### Formation energy and net spin moment per atom for a set of crystals that contain vanadium

Calculations with Quantum ESPRESSO at the PBEsol level furnish the formation energy and net spin moment per atom of the 9 crystals that contain vanadium collected in the following table. Unlike the other columns, the mean atomic mass is fixed by the formula alone and was not calculated.

```
crystal	formation energy (eV/atom)	mean atomic mass (u)	net moment per atom (μB)
Ta2VMn3Sn2 (Amm2)	0.0838	101.9	0.60
MgVAs (Fmm2)	-0.1434	50.1	0.26
LiVCl4 (I4_1md)	-1.4616	33.3	0.33
Hf6NbVN8 (P2/m)	-1.7478	82.9	0.03
LiVPO5 (Aem2)	-2.3840	21.1	0.12
Nb2VMoO8 (Pm)	-2.4177	38.4	0.14
TiNb2VO8 (C2/m)	-2.7322	34.4	0.21
Zr2HfVO8 (Amm2)	-3.1633	45.0	0.08
Hf3VO8 (C2/m)	-3.2391	59.5	0.08
```

In most cases, the crystal with the larger net spin moment per atom of a given pair is also the one with the higher formation energy. Compare TiNb2VO8 with Hf6NbVN8: the net spin moment per atom is larger for TiNb2VO8 (0.21 μB, against 0.03 μB), whereas the formation energy is lower (−2.7322 eV/atom, against −1.7478 eV/atom). The 3 crystals that contain hafnium have a mean net spin moment per atom of 0.06 μB, the remainder one of 0.28 μB.